### Films with (10-10) faces, with calculated surface energy, mean nearest-neighbour distance and density of states near the Fermi level

This page collects calculated values of surface energy, mean nearest-neighbour distance and density of states near the Fermi level for 12 films with (10-10) faces. All calculations were carried out in the unnamed plane-wave code with r2SCAN.

```
crystal,crystal structure,film,surface energy (J/m²),mean nearest-neighbour distance (Å),DOS within 0.2 eV of the Fermi level (states/eV per atom)
AuSn(10-10),NiAs type,15.0 Å,0.61,2.812,0.4
PtRh(10-10),R-3m,3.9 Å,2.22,2.628,1.8
Pd(10-10),hcp,14.4 Å,1.53,2.689,1.7
Mo2C(10-10),P-31m,4.5 Å,3.17,2.060,0.9
Ti2GaC(10-10),P6_3/mmc,5.3 Å,2.56,2.218,0.8
MnInCu4(10-10),P6_3mc,12.7 Å,1.43,2.535,0.4
Cr2N(10-10),P-31m,16.3 Å,2.60,1.892,0.9
HfCr2(10-10),P6_3/mmc,4.3 Å,2.80,2.402,1.3
Nb2Al3Cu(10-10),P6_3/mmc,13.3 Å,2.25,2.604,0.4
MgSc2N(10-10),P6_3/mmc,13.9 Å,1.48,2.416,0.9
InSn(10-10),NiAs type,8.0 Å,0.41,3.012,0.6
CaGa2(10-10),P6_3/mmc,15.3 Å,1.48,2.788,0.4
```

- Of all entries, Mo2C(10-10) shows the highest surface energy (3.17 J/m²). At the other end stands InSn(10-10), with 0.41 J/m².
- In general, the surface energy falls as the mean nearest-neighbour distance rises, though not in every case.
- One departure concerns Pd(10-10) and MnInCu4(10-10). The mean nearest-neighbour distance is 2.689 Å for Pd(10-10) and 2.535 Å for MnInCu4(10-10), while the surface energy is 1.53 J/m² and 1.43 J/m² respectively, so the surface energy of Pd(10-10) is higher despite the larger mean nearest-neighbour distance.
- For HfCr2(10-10) the mean nearest-neighbour distance is 2.402 Å and the surface energy 2.80 J/m². For MgSc2N(10-10) the values are 2.416 Å and 1.48 J/m², so only the surface energy differs appreciably.